Below are calculated values for 8 films that contain hydrogen. The table gives the ionisation energy, minimum direct gap and electron affinity, computed with HSEsol in VASP 6.6.1. All structures come from an earlier relaxation with PBEsol.

| crystal | crystal structure | film | ionisation energy (eV) | minimum direct gap (eV) | electron affinity (eV) |
|---|---|---|---|---|---|
| NaAgH2F4(010) | C2/m | 7.0 Å | 7.30 | 4.74 | 2.6 |
| Ca2HF3(010) | – | 7 Å, H at the surface | 6.60 | 5.66 | 0.9 |
| Na4H2ICl(11-20) | – | 7 Å, I at the surface | 6.04 | 4.40 | 1.8 |
| Na2HCl(11-20) | – | 7 Å, Cl at the surface | 5.54 | 4.27 | 1.3 |
| NaLiH4N2(010) | Fdd2 | 6.3 Å | 4.84 | 3.47 | 1.4 |
| Na4H2ClF(11-20) | – | 7 Å, F at the surface | 4.68 | 3.68 | 1.0 |
| BaH2(001) | Pnma | 11.6 Å | 4.31 | 3.43 | 0.9 |
| K4NiPtH4(110) | P4/mmm | 8.5 Å | 2.95 | 1.18 | 1.9 |

The data give no clear trend between the electron affinity and the ionisation energy.